**Calculated minimum direct gaps of crystals that contain magnesium**

Listed here are 11 crystals that contain magnesium with their minimum direct gaps. The values were calculated with PBE+D3, using CP2K 2026.2. The calculations start from structures relaxed beforehand with PBE. The mean atomic mass is not a calculated result but follows directly from the formula.

| crystal | structure | minimum direct gap (eV) | mean atomic mass (u) |
|---|---|---|---|
| Mg2PBr | R3m | 0.28 | 39.87 |
| Li2MgSi2O6 | R-3 | 3.89 | 17.30 |
| Mg3Cd2O5 | Immm | 1.74 | 37.77 |
| Mg5CdO6 | C2/m | 2.99 | 27.49 |
| MgZn2HgS4 | P3m1 | 0.91 | 60.49 |
| MgZn2SnO4 | P-42m | 0.89 | 42.22 |
| LiMgH3 | R3c | 4.45 | 6.85 |
| MgCdSn2O6 | R3 | 1.64 | 47.01 |
| MgZn3O4 | P3m1 | 1.12 | 35.56 |
| MgZnF4 | P-42_1m | 4.97 | 27.61 |
| Mg3PbF8 | Cmmm | 3.81 | 36.01 |

The minimum direct gap is largest for MgZnF4 and smallest for Mg2PBr, the two values being 4.97 eV and 0.28 eV. There is a general tendency for the mean atomic mass to be lower in crystals with a larger minimum direct gap. The tendency does not hold for Mg3Cd2O5 and MgZn3O4. With a minimum direct gap of 1.74 eV, Mg3Cd2O5 exceeds MgZn3O4 (1.12 eV), while its mean atomic mass of 37.77 u is higher than the 35.56 u of MgZn3O4. MgZn2HgS4 and Mg2PBr also depart from the tendency: MgZn2HgS4 has the larger minimum direct gap (0.91 eV against 0.28 eV), yet its mean atomic mass of 60.49 u is higher than the 39.87 u of Mg2PBr.